# Table of gap between filled and empty levels and maximum atomic spin moment for tungsten-doped crystals

For 9 tungsten-doped crystals, the table gives the gap between filled and empty levels and maximum atomic spin moment as calculated with PBEsol in GPAW.

```
crystal    crystal structure                     defect  gap between filled and empty levels (eV)  max. spin moment of an atom (μB)
LuTaO4                  C2/c  W-doped, cell of 24 atoms                                      0.09                               0.7
LaYTa2O8                  P2  W-doped, cell of 24 atoms                                      0.07                               0.6
ScTa2AlO8               Imm2  W-doped, cell of 36 atoms                                      0.20                               0.7
ZrVF6                  Fm-3m  W-doped, cell of 32 atoms                                      0.00                               2.5
YTaO4                   P2/c  W-doped, cell of 24 atoms                                      0.16                               0.6
CaZrTa2O8                 C2  W-doped, cell of 24 atoms                                      0.00                               0.6
CsReO4              I4_1/amd  W-doped, cell of 24 atoms                                      0.00                               0.1
Cs2ReCl6               Fm-3m  W-doped, cell of 36 atoms                                      0.00                               2.1
NaNO2                   Imm2  W-doped, cell of 32 atoms                                      0.10                               0.1
```

The data show no clear connection between the gap between filled and empty levels and the maximum atomic spin moment. The 5 crystals that contain tantalum have a mean gap between filled and empty levels of 0.10 eV, the others one of 0.03 eV.